### Data for crystals of space group P3m1: formation energy, density and density of states near the Fermi level

Listed below are 11 crystals of space group P3m1 with their formation energy, density and density of states near the Fermi level. All values were computed with LDA using VASP. With LDA, volumes tend to come out slightly too small, and densities slightly too high. Such calculations leave open whether all of these crystals can be made. A part of them exists only on paper.

<table>
<tr><th>crystal</th><th>formation energy (eV/atom)</th><th>density (g/cm³)</th><th>DOS within 0.2 eV of the Fermi level (states/eV per atom)</th></tr>
<tr><td>MnFeNi</td><td>−0.05</td><td>9.465</td><td>1.2</td></tr>
<tr><td>TaWN2</td><td>−0.70</td><td>13.487</td><td>0.7</td></tr>
<tr><td>TiNbVN3</td><td>−1.67</td><td>6.996</td><td>0.5</td></tr>
<tr><td>ZrNb2CN2</td><td>−1.28</td><td>7.890</td><td>0.4</td></tr>
<tr><td>Ni2AuPtSi2</td><td>−0.37</td><td>11.631</td><td>0.4</td></tr>
<tr><td>Zr3HfAl2C2</td><td>−0.72</td><td>6.652</td><td>0.3</td></tr>
<tr><td>ZrTeSe</td><td>−1.12</td><td>6.406</td><td>0.3</td></tr>
<tr><td>GaInSbN</td><td>0.03</td><td>6.382</td><td>0.2</td></tr>
<tr><td>Si3Sn2Pb3</td><td>0.33</td><td>6.521</td><td>0.1</td></tr>
<tr><td>Si5C</td><td>0.28</td><td>2.581</td><td>0.1</td></tr>
<tr><td>SiGe2Sn</td><td>0.09</td><td>5.010</td><td>0.1</td></tr>
</table>

Crystals with a higher density of states near the Fermi level tend to have a higher density. Counter to this, GaInSbN combines a higher density of states near the Fermi level than Si3Sn2Pb3 (0.2 states/eV per atom against 0.1 states/eV per atom) with a lower density (6.382 g/cm³ against 6.521 g/cm³). The density is highest for TaWN2 and lowest for Si5C, at 13.487 g/cm³ and 2.581 g/cm³ respectively.